### Calculated surface energy and density of states near the Fermi level of films that contain silver

I ran r2SCAN calculations in the unnamed code for 18 films that contain silver. The table gives the resulting surface energy and density of states near the Fermi level for each of them.

```
crystal          crystal structure    film  surface energy (J/m²)  DOS within 0.2 eV of the Fermi level (states/eV per atom)
CsAgF3(100)                 I4/mcm   6.3 Å                    0.3                                                      0.197
AgIrSi2(100)                Pmn2_1   7.1 Å                    0.8                                                      0.218
LiAg(110)                CsCl type   6.7 Å                    0.7                                                      0.276
Ag3Au2(10-11)                 R-3m   9.9 Å                    1.0                                                      0.293
CuAgSn(001)                 I4/mmm  19.2 Å                    0.5                                                      0.298
AlAg8(100)                  I4/mmm   8.5 Å                    1.1                                                      0.305
Mg2ZnAg(110)               Heusler  14.1 Å                    0.9                                                      0.313
Al3Cu3Ag(11-20)                R3m   6.9 Å                    1.2                                                      0.345
Zn2Ag(10-10)              P6_3/mmc   8.8 Å                    1.0                                                      0.361
AlCuAg(100)                   Imm2   9.1 Å                    1.5                                                      0.374
AgSnBi(10-11)                 R-3m  11.5 Å                    0.5                                                      0.399
BaAg2Ge2(100)               I4/mmm   6.8 Å                    0.8                                                      0.416
ZrAg5(110)                  P4/mmm   6.2 Å                    1.2                                                      0.482
AgAu2Pt3(100)                   C2   7.0 Å                    1.2                                                      0.663
AlCoAg(100)                   I4mm   8.7 Å                    1.8                                                      0.716
ThAg2(11-20)                P6/mmm  12.0 Å                    1.4                                                      0.906
ZrAg(001)                   P4/nmm  13.1 Å                    2.5                                                      1.004
Th2Ag(101)                  I4/mcm  11.3 Å                    1.3                                                      1.273
```

Of all entries, ZrAg(001) has the highest surface energy, at 2.5 J/m², and CsAgF3(100) the lowest, at 0.3 J/m². As a rule, where the density of states near the Fermi level is higher, the surface energy is higher too. There are exceptions, such as AgSnBi(10-11) and Ag3Au2(10-11): AgSnBi(10-11) has the higher density of states near the Fermi level (0.399 states/eV per atom against 0.293 states/eV per atom), yet its surface energy is lower (0.5 J/m² against 1.0 J/m²).